Here the calculated outward shift of the neighbours and maximum shift of a host atom are shown for 13 aluminium vacancies in crystals that contain aluminium. The values come from PBEsol calculations carried out in VASP.

| crystal | crystal structure | defect | mean outward shift of neighbours (Å) | max. shift of a host atom (Å) |
|---|---|---|---|---|
| AlTlF4 | I4/mcm | Al vacancy, cell of 23 atoms | 0.2 | 1.133 |
| Al2GaSb3 | Cm | Al vacancy (site 1 of 3), cell of 35 atoms | -0.3 | 0.414 |
| BaSrAl2As2 | Pm | Al vacancy (site 1 of 2), cell of 23 atoms | 0.0 | 0.409 |
| AlGaIn2Sb4 | P-4m2 | Al vacancy, cell of 31 atoms | -0.4 | 0.382 |
| Al5InSb6 | C222 | Al vacancy (site 2 of 3), cell of 23 atoms | -0.3 | 0.360 |
| Al2AsP | R3m | Al vacancy (next to 3 As and 1 P), cell of 27 atoms | -0.2 | 0.318 |
| ZnAl4CdO8 | F-43m | Al vacancy, cell of 27 atoms | 0.2 | 0.288 |
| AlIn2Cu3O6 | P-3m1 | Al vacancy, cell of 47 atoms | 0.3 | 0.262 |
| Al2GaAs3 | P3m1 | Al vacancy (site 2 of 2), cell of 23 atoms | -0.2 | 0.254 |
| Al2Cu | P-3m1 | Al vacancy, +2% biaxial strain in the (0001) plane, cell of 26 atoms | 0.0 | 0.193 |
| MgAl3 | Cmmm | Al vacancy (next to 10 Al and 2 Mg), cell of 31 atoms | 0.0 | 0.120 |
| Al6Ag | C2/m | Al vacancy (next to 1 Ag and 11 Al), cell of 27 atoms | 0.0 | 0.094 |
| Al | hcp | Al vacancy, cell of 35 atoms | 0.0 | 0.042 |

Of the crystals in the table, the Al vacancy in AlTlF4 has the largest maximum shift of a host atom, at 1.133 Å, and the Al vacancy in Al has the smallest, at 0.042 Å. Knowing the maximum shift of a host atom of a crystal in this set says little about its outward shift of the neighbours. Compare the Al vacancy in Al2GaSb3 and the Al vacancy in BaSrAl2As2: the maximum shift of a host atom is nearly equal (0.414 Å and 0.409 Å), yet the outward shift of the neighbours differs clearly (-0.3 Å and 0.0 Å).